The table below summarises the minimum direct gap, ionisation energy and electron affinity of 8 films with (010) faces. All values were obtained from MS2 calculations performed in GPAW. All structures had been optimised with PBEsol before the present calculations.

```json
[
  {"crystal": "ZnGeN2(010)", "crystal structure": "Pna2_1", "film": "9.6 Å", "minimum direct gap (eV)": 1.800, "ionisation energy (eV)": 6.08, "electron affinity (eV)": 4.31},
  {"crystal": "CsRbSiI5Br(010)", "crystal structure": "Imm2", "film": "11.9 Å", "minimum direct gap (eV)": 0.795, "ionisation energy (eV)": 5.77, "electron affinity (eV)": 4.97},
  {"crystal": "Ga3InP4(010)", "crystal structure": "Cm", "film": "9.8 Å", "minimum direct gap (eV)": 1.596, "ionisation energy (eV)": 5.52, "electron affinity (eV)": 4.33},
  {"crystal": "GaAlAs2(010)", "crystal structure": "Cm", "film": "8.0 Å", "minimum direct gap (eV)": 1.652, "ionisation energy (eV)": 5.42, "electron affinity (eV)": 4.15},
  {"crystal": "AlGaAsP(010)", "crystal structure": "Pmc2_1", "film": "6.8 Å", "minimum direct gap (eV)": 1.654, "ionisation energy (eV)": 5.41, "electron affinity (eV)": 3.97},
  {"crystal": "GaIn3As2P2(010)", "crystal structure": "Cm", "film": "10.4 Å", "minimum direct gap (eV)": 1.326, "ionisation energy (eV)": 5.22, "electron affinity (eV)": 4.17},
  {"crystal": "Ge3SnTe4(010)", "crystal structure": "Cm", "film": "4.2 Å", "minimum direct gap (eV)": 0.476, "ionisation energy (eV)": 4.41, "electron affinity (eV)": 4.03},
  {"crystal": "RbBSe3(010)", "crystal structure": "P2_1/c", "film": "18.4 Å", "minimum direct gap (eV)": 2.237, "ionisation energy (eV)": 3.99, "electron affinity (eV)": 1.86}
]
```

In broad terms, the electron affinity tends to be larger where the ionisation energy is higher. Comparing ZnGeN2(010) with CsRbSiI5Br(010) illustrates a departure from the trend. With an ionisation energy of 6.08 eV against 5.77 eV, ZnGeN2(010) might be expected to follow the pattern, yet its electron affinity of 4.31 eV is smaller than the 4.97 eV found for CsRbSiI5Br(010). The electron affinity is largest for CsRbSiI5Br(010), at 4.97 eV, and smallest for RbBSe3(010), at 1.86 eV.